The table below lists the band gap and mean nearest-neighbour distance of 12 crystals that contain tellurium, all calculated with r2SCAN in VASP.

| crystal | band gap (eV) | mean nearest-neighbour distance (Å) |
|---|---|---|
| WTeO6 (P4cc) | 0.97 | 1.8619 |
| Ga2TeS2 (I4_1md) | 2.47 | 2.3495 |
| Sm2TeO2 (I4/mmm) | 0.00 | 2.5481 |
| ZnCdTe2 (P-4m2) | 1.34 | 2.7090 |
| Mg2Cd2Te3Se (Cm) | 1.76 | 2.7159 |
| Mg3SiTe (Pm-3m) | 0.87 | 2.7170 |
| CdHg3Te2Se2 (Cmm2) | 0.00 | 2.7225 |
| Bi2Sb2Te3Se3 (Pm) | 0.00 | 2.7687 |
| Ge2TeS (R-3m) | 0.27 | 2.7966 |
| GeTe (zinc blende) | 0.00 | 2.9040 |
| ZnSn3Te4 (P4/mmm) | 0.00 | 2.9993 |
| HgTe (CsCl type) | 0.00 | 3.2843 |

There is a general tendency for the mean nearest-neighbour distance to be smaller when the band gap is larger, but it is a tendency, not a strict rule. For Ge2TeS and Sm2TeO2, the band gap is 0.27 eV and 0.00 eV, and the mean nearest-neighbour distance is 2.7966 Å and 2.5481 Å. Here the crystal with the larger band gap has the larger mean nearest-neighbour distance, against the tendency. We see the same kind of exception with Mg2Cd2Te3Se and WTeO6. Although the band gap of Mg2Cd2Te3Se is larger (1.76 eV against 0.97 eV), its mean nearest-neighbour distance is larger: 2.7159 Å for Mg2Cd2Te3Se versus 1.8619 Å for WTeO6. The mean nearest-neighbour distance ranges from 1.8619 Å for WTeO6 up to 3.2843 Å for HgTe.